### Work function, mean nearest-neighbour distance and surface energy of films with (0001) faces

For 13 films with (0001) faces, the work function, mean nearest-neighbour distance and surface energy were calculated with PBE, using VASP 6.6.1. The results are given in the following table.

```
crystal,crystal structure,film,work function (eV),mean nearest-neighbour distance (Å),surface energy (J/m²)
Tb(0001),hcp,5.8 Å,3.31,3.4001,0.78
Ag(0001),hcp,9.6 Å,4.45,2.9158,0.71
Te(0001),P3_221,10.0 Å,4.48,2.8167,0.33
V2O3(0001),R-3c,9.6 Å,3.27,1.9005,1.43
EuCd2As2(0001),P-3m1,21.8 Å,3.36,2.8057,0.41
MnZn3(0001),P6_3/mmc,4.3 Å,4.27,2.6054,0.96
Ti(0001),P6/mmm,10.4 Å,3.59,2.7063,2.46
Ni(0001),hcp,14.3 Å,5.06,2.4748,1.84
CrW4(0001),R-3m,9.0 Å,4.15,2.5655,3.72
TlMo3Te3(0001),P6_3/m,6.9 Å,4.31,2.7994,0.70
WSn2(0001),P6_222,7.5 Å,4.28,2.8255,0.95
Fe3Co2(0001),R-3m,8.2 Å,4.31,2.3625,2.57
LiMg2(0001),P6_3/mmc,7.6 Å,3.81,3.1034,0.67
```

A tendency was apparent for the surface energy to be lower in crystals whose mean nearest-neighbour distance was larger. This did not hold for Tb(0001) and Te(0001). The mean nearest-neighbour distance of Tb(0001), 3.4001 Å, exceeded that of Te(0001), 2.8167 Å, but the surface energy of Tb(0001) was higher, at 0.78 J/m² against 0.33 J/m². A further exception was Ag(0001), which had a larger mean nearest-neighbour distance than EuCd2As2(0001) (2.9158 Å against 2.8057 Å), yet its surface energy of 0.71 J/m² was higher than that of EuCd2As2(0001), at 0.41 J/m². Among these crystals, V2O3(0001) had the smallest mean nearest-neighbour distance (1.9005 Å) and Tb(0001) the largest (3.4001 Å). The mean nearest-neighbour distance was almost equal for MnZn3(0001) (2.6054 Å) and CrW4(0001) (2.5655 Å), whereas the surface energy was 0.96 J/m² for the former and 3.72 J/m² for the latter.